**Computed values for tellurium vacancies: defect formation energy and density of states near the Fermi level**

The following table gathers 9 tellurium vacancies. For each of them, the defect formation energy and density of states near the Fermi level were obtained by calculation with PBE in VASP 6.6.1.

```
crystal	crystal structure	defect	defect formation energy (eV)	DOS within 0.4 eV of the Fermi level (states/eV per atom)
FeTe	NiAs type	Te vacancy, cell of 31 atoms	2.08	1.05
Ti5Te4	I4/m	Te vacancy, cell of 26 atoms	3.54	0.98
Ba2CuTeO2	P4/mmm	Te vacancy, cell of 23 atoms	1.31	0.16
PtTeSe	–	Te vacancy (site 1 of 3), sheet, cell of 35 atoms	1.87	0.29
Cr2TeSe	P-3m1	Te vacancy, cell of 31 atoms	2.66	0.57
PtTe	R-3m	Te vacancy, cell of 27 atoms	2.03	0.51
MnTe	NiAs type	Te vacancy, cell of 35 atoms	1.98	0.38
Pt3Te5Se	R3	Te vacancy (site 2 of 3), cell of 35 atoms	1.42	0.41
In2Te3	Immm	Te vacancy (site 1 of 4), cell of 29 atoms	0.36	0.48
```

A higher density of states near the Fermi level mostly goes together with a higher defect formation energy in this table, although some crystals depart from this. Compare the Te vacancy in In2Te3 with the Te vacancy in PtTeSe. The density of states near the Fermi level is 0.48 states/eV per atom for the Te vacancy in In2Te3 and 0.29 states/eV per atom for the Te vacancy in PtTeSe, so that of the Te vacancy in In2Te3 is higher. Even so, the defect formation energy of the Te vacancy in In2Te3, 0.36 eV, is lower than that of the Te vacancy in PtTeSe, 1.87 eV.